**Table of density of states near the Fermi level, mean nearest-neighbour distance and density for crystals of space group P4/mmm that contain rhenium**

The table lists density of states near the Fermi level, mean nearest-neighbour distance and density for 9 crystals of space group P4/mmm that contain rhenium, all calculated at the PBE level with CP2K 2026.2.

\begin{tabular}{lrrr}
\hline
crystal & DOS within 0.2 eV of the Fermi level (states/eV per atom) & mean nearest-neighbour distance (Å) & density (g/cm³) \\
\hline
Re6GePbC2 & 0.993 & 2.23 & 16.7 \\
Re6GeSnC2 & 0.966 & 2.22 & 15.9 \\
Re6SiGeC2 & 0.961 & 2.19 & 15.4 \\
CdRe6GeC2 & 0.914 & 2.21 & 15.9 \\
Re3W & 0.905 & 2.70 & 20.3 \\
CuRe & 0.606 & 2.59 & 15.3 \\
CsGaRe2O6 & 0.583 & 2.00 & 8.1 \\
ReWO6 & 0.172 & 1.88 & 7.1 \\
ReMoO6 & 0.160 & 1.88 & 5.7 \\
\hline
\end{tabular}

Crystals with a higher density of states near the Fermi level mostly have a higher density as well, though not in every case. Not every pair fits. Re6GeSnC2 has 0.966 states/eV per atom for the density of states near the Fermi level and Re3W has 0.905 states/eV per atom, but the density of Re6GeSnC2 (15.9 g/cm³) is lower than that of Re3W (20.3 g/cm³).

Of all entries, Re6GePbC2 has the highest density of states near the Fermi level (0.993 states/eV per atom) and ReMoO6 the lowest (0.160 states/eV per atom). The 3 crystals that contain oxygen have a mean density of states near the Fermi level of 0.305 states/eV per atom. The others average 0.891 states/eV per atom.